# A computational survey of band gap and mean nearest-neighbour distance in crystals of space group P3m1

We report the band gap and mean nearest-neighbour distance of 15 crystals of space group P3m1, calculated at the LDA level with VASP 6.6.1. The mean atomic mass listed in the table is obtained from the composition alone and not from the calculations.

```
crystal     band gap (eV)  mean nearest-neighbour distance (Å)  mean atomic mass (u)
Ga2InBN4             1.06                                 1.81                    40
Ga2CuAgO4            0.00                                 1.90                    47
YAlN2                1.87                                 1.96                    36
CaZrO3               3.56                                 2.12                    36
Ta3Nb3C4             0.00                                 2.15                    87
ScAlInN3             1.58                                 2.15                    38
YScN2                1.12                                 2.16                    40
Nb3VCN3              0.00                                 2.17                    48
AlBSbN               0.00                                 2.17                    43
Al2InAsP2            1.23                                 2.39                    51
In6SbAs3N2           0.00                                 2.39                    89
GePb3C2              0.00                                 2.41                   120
Al3Ga3Sb5N           0.00                                 2.45                    76
MgHgSe2              0.23                                 2.58                    96
ScGe2SbS5            0.59                                 2.59                    52
```

- Among the 3 crystals that contain carbon, the mean band gap is 0.00 eV. The remaining crystals have a mean of 0.94 eV.
- A larger band gap is, for the most part, accompanied by a lower mean atomic mass.
- One exception is MgHgSe2 relative to Ga2CuAgO4. The band gap is 0.23 eV for MgHgSe2 and 0.00 eV for Ga2CuAgO4, but the mean atomic mass of MgHgSe2, 96 u, is higher than the 47 u of Ga2CuAgO4.

Band gaps calculated with LDA are generally smaller than the measured values. It should be borne in mind that such calculations cannot show whether every crystal considered here can be made, and some are purely hypothetical.